The table below lists the calculated maximum shift of a host atom, outward shift of the neighbours and defect formation energy of 9 point defects in crystals that contain zirconium, obtained with SevenNet-0 in SevenNet.

```
crystal     crystal structure                                             defect  max. shift of a host atom (Å)  mean outward shift of neighbours (Å)  defect formation energy (eV)
Zr2HfTiO8                C222                Hf-on-Zr antisite, cell of 36 atoms                            0.0                                   0.0                         -0.69
Zr2HfTiSi4                 Pm                       Ti vacancy, cell of 31 atoms                            0.1                                   0.0                          2.83
ZrTi3Si8                 C222        Ti vacancy (10-fold site), cell of 35 atoms                            0.1                                   0.0                          3.11
ZrTiCoSi2               I-4m2                Si-on-Ti antisite, cell of 25 atoms                            0.1                                  -0.1                          1.17
Zr3TiO8                 I-42m  Ti-on-Zr antisite (4-fold site), cell of 24 atoms                            0.2                                  -0.2                          1.00
Zr3SiO8                  Cmmm         Zr vacancy (site 1 of 2), cell of 23 atoms                            0.3                                   0.2                         13.72
BaZr2PbO6                Pmm2          O vacancy (6-fold site), cell of 29 atoms                            0.6                                   0.1                          5.54
ScZrTaO6               P4_2nm                       Ta vacancy, cell of 35 atoms                            0.8                                   0.3                         17.56
Zr3NbO8                  Pmm2         Zr vacancy (site 1 of 2), cell of 23 atoms                            1.3                                   0.2                          8.49
```

At one end of the range sits the Ta vacancy in ScZrTaO6, with an outward shift of the neighbours of 0.3 Å. At the other end is the Ti-on-Zr antisite in Zr3TiO8, with -0.2 Å. The defect formation energy and the outward shift of the neighbours tend to rise together, with a higher defect formation energy generally accompanied by a larger outward shift of the neighbours. The Si-on-Ti antisite in ZrTiCoSi2 does not fit this tendency: its defect formation energy is higher than that of the Hf-on-Zr antisite in Zr2HfTiO8 (1.17 eV against -0.69 eV), yet its outward shift of the neighbours is smaller (-0.1 Å against 0.0 Å).

The defects are neutral, and their energies refer to atoms exchanged with the pure elements.